This table covers 8 crystals that contain silicon. For each crystal it gives elastic constant C33 and Debye temperature. The values come from PBEsol calculations run in the unnamed code.

\begin{tabular}{lrrr}
\hline
crystal & structure & C33 (GPa) & elastic Debye temperature (K) \\
\hline
SiSn5 & P-3m1 & 84.40 & 216.07 \\
ThGaSi & I-4m2 & 157.31 & 292.27 \\
LaSi2Ge2 & P-3m1 & 112.09 & 297.37 \\
ThCu2Si2 & P4/nmm & 192.95 & 375.40 \\
CuSiAsS & R3m & 167.86 & 387.80 \\
ZrPdSi & P-62m & 252.34 & 429.02 \\
Si3Ge2SnC2 & P3m1 & 264.00 & 473.21 \\
Nb2Si2C3 & I4/mmm & 430.78 & 625.75 \\
\hline
\end{tabular}

Of all crystals in the table, Nb2Si2C3 has the highest Debye temperature, with 625.75 K. SiSn5 has the lowest, with 216.07 K. The elastic constant C33 and the Debye temperature mostly rise together. Where the elastic constant C33 is higher, the Debye temperature is usually higher too. Compare ThGaSi with LaSi2Ge2. The elastic constant C33 is 157.31 GPa for ThGaSi and 112.09 GPa for LaSi2Ge2, so it is higher for ThGaSi. The Debye temperature is 292.27 K for ThGaSi and 297.37 K for LaSi2Ge2, which is lower for ThGaSi.